Table of band gaps, calculated with LDA in GPAW 26.7.0, covering 8 crystals that contain tantalum. Geometries: taken from a prior relaxation with PBE. The mean atomic mass needs no calculation beyond the formula.

```
crystal             structure  band gap (eV)  mean atomic mass (u)
LaTaO4                   P2/c            3.8                 63.98
NaTaO3       cubic perovskite            2.1                 50.39
TaCu3Se3S                 R3m            1.6                 80.07
TaNbS5                     Cm            0.5                 62.02
HfTaMoC3                 C2/c            0.0                 81.90
BaTaAl4Au4               P4mm            0.0                121.41
Ta2Au2P3Cl3              Amm2            0.0                 95.51
TaIrO4                   Cmmm            0.0                 72.86
```

Mean band gap: 2.0 eV for the 3 crystals that contain oxygen, 0.4 eV for the rest. Most crystals with a higher mean atomic mass have a smaller band gap, but the trend is not strict. The trend fails for LaTaO4 and NaTaO3. Although the mean atomic mass of LaTaO4 is higher (63.98 u, against 50.39 u), its band gap is larger, at 3.8 eV against 2.1 eV.